For 10 films with (110) faces that contain gold, the mean nearest-neighbour distance, surface energy and work function given below were obtained from PBEsol calculations performed with VASP 6.6.1.

| crystal | crystal structure | film | mean nearest-neighbour distance (Å) | surface energy (J/m²) | work function (eV) |
|---|---|---|---|---|---|
| Au(110) | bcc | 4.6 Å | 2.80 | 1.06 | 5.462 |
| AuPd(110) | P4/mmm | 12.0 Å | 2.79 | 1.60 | 5.424 |
| VAu4(110) | I4/m | 13.6 Å | 2.76 | 1.45 | 5.007 |
| CuAu(110) | P4/mmm | 12.1 Å | 2.64 | 1.40 | 5.005 |
| ScAuSn(110) | half-Heusler | 6.8 Å | 2.76 | 1.45 | 4.416 |
| ScInAu2(110) | Heusler | 4.7 Å | 2.81 | 1.06 | 4.290 |
| In4Au(110) | Ccce | 11.3 Å | 2.78 | 0.62 | 4.144 |
| MgAu(110) | CsCl type | 6.9 Å | 2.78 | 0.97 | 4.082 |
| LiInCuAu(110) | F-43m | 6.6 Å | 2.63 | 0.87 | 3.893 |
| CaCdAu2(110) | Heusler | 4.9 Å | 2.87 | 0.68 | 3.341 |

In general, a higher surface energy is accompanied by a larger work function. An exception is ScAuSn(110): its surface energy (1.45 J/m²) is higher than that of Au(110) (1.06 J/m²), yet its work function (4.416 eV) is smaller than that of Au(110) (5.462 eV). Of all entries, Au(110) shows the largest work function, 5.462 eV, and CaCdAu2(110) the smallest, 3.341 eV.